## Crystals that contain titanium and their computed volume per atom and density

This table covers 21 crystals that contain titanium. The columns give volume per atom and density, calculated with PET-MAD-S 1.6 using UPET.

| crystal | volume per atom (Å³) | density (g/cm³) |
|---|---|---|
| Ti5TlSe8 (C2/m) | 21.7 | 5.9 |
| ZrTi5 (P-6m2) | 18.5 | 4.9 |
| ZrTiSi4 (C2/m) | 15.5 | 4.5 |
| HfTi2TaSi4Ge4 (C222) | 15.5 | 7.7 |
| TiV (R-3m) | 15.5 | 5.3 |
| HfTi3Si4 (Pmc2_1) | 15.4 | 5.9 |
| TiAl4W (Amm2) | 15.2 | 6.2 |
| Zr3TiN2 (Imma) | 15.2 | 6.4 |
| Ti3W2Si3 (P6_3/mcm) | 15.1 | 8.2 |
| TiAl3CuPt (Amm2) | 14.5 | 7.4 |
| TiSi2 (Cmcm) | 14.1 | 4.1 |
| ZrHfTi2N2 (P2_1) | 13.9 | 7.8 |
| ZrTiN2 (R3m) | 13.5 | 5.1 |
| Ti5WC3 (Cm) | 12.9 | 6.5 |
| Y4Ti3SnO14 (R-3m) | 12.0 | 5.3 |
| Hf5TiC2N4 (C2/m) | 11.6 | 12.2 |
| Sc3TiN4 (Pm-3m) | 10.8 | 4.6 |
| Ti3SiO8 (C222) | 10.6 | 3.9 |
| Hf2Ti3N5 (I4/mmm) | 10.5 | 9.0 |
| Ti3VB4 (Pm) | 10.2 | 4.8 |
| TiVC2 (R-3m) | 9.6 | 5.3 |

No clear pattern links the volume per atom to the density in this set. Density depends on mean atomic mass and volume per atom. It is their ratio. In units of u and Å³, the ratio times 1.6605 is the density in g/cm³. These results do not tell us whether every crystal here can be made. Some of them exist only on paper.